**A survey of longitudinal speed of sound and elastic constant C12 in crystals of space group R3**

Using tblite with GFN1-xTB, the longitudinal speed of sound and elastic constant C12 were calculated for 20 crystals of space group R3, and the results are gathered in the table. Not all of these crystals need be possible to make, and calculations of this kind cannot settle the question. Some exist only on paper.

| crystal | longitudinal speed of sound (km/s) | C12 (GPa) |
|---|---|---|
| AlGa5As6 | 4.4 | 38 |
| Ge7C5 | 6.4 | 73 |
| Si6Ge7Sn | 5.6 | 52 |
| ScGa5N6 | 5.4 | 77 |
| YAl2Ga5O12 | 5.5 | 129 |
| B6PN5 | 14.3 | 149 |
| In8AsP7 | 4.4 | 44 |
| AlGa7Sb2As6 | 4.2 | 33 |
| Co3PdSi4 | 5.9 | 136 |
| AlGa3O6 | 5.6 | 127 |
| In7As6P | 3.6 | 46 |
| Co6PdPtSi8 | 5.6 | 132 |
| Ge7Sn5 | 4.2 | 54 |
| Al7As6P | 5.4 | 49 |
| Ga3InO6 | 4.9 | 109 |
| Co3IrSi4 | 5.6 | 137 |
| AlGa7As6P2 | 4.6 | 39 |
| Ga5InAs6 | 4.3 | 43 |
| Si5SnC6 | 9.4 | 121 |
| Co3RhSi4 | 6.3 | 135 |

Looking down the table, the crystals with a higher elastic constant C12 mostly show a higher longitudinal speed of sound as well. Not every crystal follows this pattern. Compare Co3IrSi4 and Si5SnC6, whose elastic constant C12 values are 137 GPa and 121 GPa, respectively. Although the elastic constant C12 of Co3IrSi4 is higher, its longitudinal speed of sound (5.6 km/s) is lower than that of Si5SnC6 (9.4 km/s). At one end of the range sits B6PN5, with a longitudinal speed of sound of 14.3 km/s. At the other end is In7As6P, with 3.6 km/s.